The table lists the calculated change in volume per atom, density of states near the Fermi level and distance to the site's neighbours of 9 point defects in crystals that contain zirconium, obtained with r2SCAN in VASP.

| crystal | crystal structure | defect | change in volume (%) | DOS within 0.4 eV of the Fermi level (states/eV per atom) | mean distance to neighbours (Å) |
|---|---|---|---|---|---|
| Zr | hcp | 4.17% Hf | -0.3 | 0.93 | 3.201 |
| Zr2Fe | I4/mcm | Al-doped, cell of 24 atoms | 2.1 | 0.97 | 2.832 |
| ZrTiVN3 | P-3m1 | 16.7% S | 8.6 | 0.63 | 2.649 |
| ZrV2CN2 | P3m1 | 12.5% S | 5.6 | 0.45 | 2.440 |
| Zr2N | P4_2/mnm | C-doped, cell of 24 atoms | 0.8 | 0.48 | 2.297 |
| Zr3HfN4 | C2/m | 12.5% C | 1.1 | 0.29 | 2.272 |
| Zr2CS | P6_3/mmc | Ti-doped, cell of 32 atoms | -1.1 | 0.23 | 2.223 |
| ZrTiN2 | R-3m | W-doped, cell of 28 atoms | 0.2 | 0.40 | 2.209 |
| ZrTi2N3 | I4/mmm | Sn-doped, cell of 30 atoms | 2.1 | 0.37 | 2.207 |

Of all entries, Zr with 4.17% Hf has the largest distance to the site's neighbours and Sn-doped ZrTi2N3 the smallest distance to the site's neighbours, with 3.201 Å and 2.207 Å. In general, the density of states near the Fermi level is higher for crystals whose distance to the site's neighbours is larger. One exception is Zr3HfN4 with 12.5% C, whose distance to the site's neighbours (2.272 Å) is larger than that of W-doped ZrTiN2 (2.209 Å) while its density of states near the Fermi level (0.29 states/eV per atom) is lower than that of W-doped ZrTiN2 (0.40 states/eV per atom). The same holds for Ti-doped Zr2CS and Sn-doped ZrTi2N3: although the distance to the site's neighbours of Ti-doped Zr2CS (2.223 Å) is larger than that of Sn-doped ZrTi2N3 (2.207 Å), the density of states near the Fermi level of Ti-doped Zr2CS (0.23 states/eV per atom) is lower than that of Sn-doped ZrTi2N3 (0.37 states/eV per atom).